Here we list minimum direct gaps for 13 crystals that contain chlorine. The calculations used G0W0@PBE and were run in VASP. Structure relaxation was done with PBE+D3(BJ) prior to the calculations listed here. Mean atomic mass comes from the chemical formula, not from the calculations.

```
crystal  structure  minimum direct gap (eV)  mean atomic mass (u)
MgCl2    CdI2 type                     8.17                  31.7
BaCl2     fluorite                     7.92                  69.4
BaCl2    CdI2 type                     7.30                  69.4
YScCl6          R3                     7.15                  43.3
BaCl2        P-62m                     6.76                  69.4
SiPbCl6       P312                     5.56                  56.0
CdCl2    CdI2 type                     5.50                  61.1
LiYNCl         R3m                     4.76                  36.3
CdCl2     fluorite                     3.93                  61.1
ZrNCl         Pmmn                     2.96                  46.9
BiSCl         Pnma                     2.57                  92.2
SnNCl         P3m1                     1.75                  56.1
Mg2PCl         R3m                     1.12                  28.8
```

Among these crystals, the minimum direct gap of MgCl2 is largest, at 8.17 eV. The minimum direct gap of Mg2PCl is smallest, at 1.12 eV. In this table, the mean atomic mass says little about the minimum direct gap.